Crystals that contain zinc: formation energy, mean nearest-neighbour distance and density

For 10 crystals that contain zinc, the formation energy, mean nearest-neighbour distance and density listed here come from calculations with LDA, carried out in CP2K 2026.2.

```
crystal             formation energy (eV/atom)  mean nearest-neighbour distance (Å)  density (g/cm³)
Zn3HgTe2Se2 (P3m1)                     −0.3976                               2.5176              6.5
ZnIn2Se4 (I-4)                         −0.5723                               2.4839              5.6
ZnSnSbP (Cc)                           −0.0896                               2.4484              5.5
MnZnSe2 (Cm)                           −0.4851                               2.4179              5.2
MgZnSiGeP4 (I-4)                       −0.2977                               2.2967              3.3
Mg3ZnO4 (Pmmm)                         −2.5333                               2.0963              4.5
ZnCdO2 (Cmmm)                          −1.3180                               1.9992              6.1
Mg3ZnO4 (P4mm)                         −2.0397                               1.9790              2.9
Mg2Zn2CdO5 (Cm)                        −1.9500                               1.9762              5.0
Zn2AlAgSO3 (Cm)                        −1.5606                               1.9344              5.4
```

Zn2AlAgSO3 has the smallest mean nearest-neighbour distance in the table (1.9344 Å), and Zn3HgTe2Se2 the largest (2.5176 Å). There is a general trend linking the two properties. Crystals whose mean nearest-neighbour distance is larger mostly have a formation energy that is higher too. Not every crystal follows suit. Although ZnIn2Se4 exceeds MgZnSiGeP4 in mean nearest-neighbour distance, with 2.4839 Å against 2.2967 Å, its formation energy of −0.5723 eV/atom is lower than that of MgZnSiGeP4, which is −0.2977 eV/atom. The same kind of departure appears for Mg3ZnO4 (Pmmm) and Zn2AlAgSO3. Here Mg3ZnO4 (Pmmm) is the crystal with the larger mean nearest-neighbour distance, at 2.0963 Å rather than 1.9344 Å, but its formation energy, −2.5333 eV/atom, is lower than the −1.5606 eV/atom of Zn2AlAgSO3.